**Results for crystals that contain tantalum: Fermi velocity and density of states near the Fermi level**

The calculations used TPSS as implemented in Quantum ESPRESSO 7.5. They were carried out for 8 crystals that contain tantalum. The table gives the resulting Fermi velocity and density of states near the Fermi level. The calculations used structures relaxed earlier with r2SCAN. Unlike the other columns, the mean atomic mass is fixed by the formula.

```json
[
  {"crystal": "TaCo3", "structure": "Cu3Au type", "mean Fermi velocity (×10⁵ m/s)": 2.67, "DOS within 0.2 eV of the Fermi level (states/eV per atom)": 0.88, "mean atomic mass (u)": 89},
  {"crystal": "TiTaSi2", "structure": "P-6m2", "mean Fermi velocity (×10⁵ m/s)": 6.56, "DOS within 0.2 eV of the Fermi level (states/eV per atom)": 0.42, "mean atomic mass (u)": 71},
  {"crystal": "TaW3", "structure": "Cu3Au type", "mean Fermi velocity (×10⁵ m/s)": 3.69, "DOS within 0.2 eV of the Fermi level (states/eV per atom)": 1.36, "mean atomic mass (u)": 183},
  {"crystal": "TaP", "structure": "rock salt", "mean Fermi velocity (×10⁵ m/s)": 7.26, "DOS within 0.2 eV of the Fermi level (states/eV per atom)": 0.68, "mean atomic mass (u)": 106},
  {"crystal": "TaMo3", "structure": "Cu3Au type", "mean Fermi velocity (×10⁵ m/s)": 3.33, "DOS within 0.2 eV of the Fermi level (states/eV per atom)": 1.54, "mean atomic mass (u)": 117},
  {"crystal": "ZrTaCN", "structure": "P4/mmm", "mean Fermi velocity (×10⁵ m/s)": 8.75, "DOS within 0.2 eV of the Fermi level (states/eV per atom)": 0.33, "mean atomic mass (u)": 75},
  {"crystal": "TaAg3", "structure": "Cu3Au type", "mean Fermi velocity (×10⁵ m/s)": 2.21, "DOS within 0.2 eV of the Fermi level (states/eV per atom)": 1.77, "mean atomic mass (u)": 126},
  {"crystal": "TaC", "structure": "rock salt", "mean Fermi velocity (×10⁵ m/s)": 9.71, "DOS within 0.2 eV of the Fermi level (states/eV per atom)": 0.31, "mean atomic mass (u)": 96}
]
```

The Fermi velocity ranges from 2.21 ×10⁵ m/s for TaAg3 to 9.71 ×10⁵ m/s for TaC. In most pairs of crystals, the one with the higher density of states near the Fermi level has the lower Fermi velocity. TaW3 does not fit this pattern when set beside TaCo3. Its density of states near the Fermi level is higher, 1.36 states/eV per atom against 0.88 states/eV per atom. Its Fermi velocity is higher, 3.69 ×10⁵ m/s against 2.67 ×10⁵ m/s.